## Minimum direct gap, density and volume per atom across crystals of space group P4/mmm

This brief covers 12 crystals of space group P4/mmm. Their minimum direct gap, density and volume per atom, as listed in the table, were calculated with PBEsol in the unnamed code. The mean atomic mass requires no calculation beyond the formula and is given for reference.

```
crystal    minimum direct gap (eV)  mean atomic mass (u)  density (g/cm³)  volume per atom (Å³)
Mg5ZnO6                       3.69                 23.57            4.156                  9.42
Mg3ZnO4                       3.52                 25.29            4.443                  9.45
SrZr2PbO6                     3.10                 57.33            6.732                 14.14
SrZrAl2O6                     2.32                 32.88            5.480                  9.96
SrTi2PbO6                     2.06                 48.65            6.782                 11.91
BaCaSn2O6                     2.05                 51.08            6.293                 13.48
Ce3HfO8                       1.98                 60.57            8.061                 12.48
Ca2HfTiO6                     1.90                 40.25            5.351                 12.49
Ba2TaGaO6                     1.70                 62.13            7.878                 13.10
Ba2TaAlO6                     1.33                 57.86            7.569                 12.69
Sr2NbAlO6                     1.14                 39.11            5.440                 11.94
Sc2GaN3                       0.15                 33.61            5.231                 10.67
```

In general, the mean atomic mass is higher where the volume per atom is larger, although the trend is not strict. The tendency does not hold for BaCaSn2O6 compared with Ce3HfO8. Although the volume per atom of BaCaSn2O6 is larger, 13.48 Å³ as opposed to 12.48 Å³, its mean atomic mass of 51.08 u is lower than the 60.57 u of Ce3HfO8. For the 3 crystals that contain barium, the volume per atom averages 13.09 Å³. The remaining crystals average 11.38 Å³. Of all entries, the volume per atom is largest for SrZr2PbO6, at 14.14 Å³, and smallest for Mg5ZnO6, at 9.42 Å³. A close agreement in volume per atom between Ce3HfO8 (12.48 Å³) and Ca2HfTiO6 (12.49 Å³) is not reflected in their mean atomic mass, which is 60.57 u for Ce3HfO8 and 40.25 u for Ca2HfTiO6.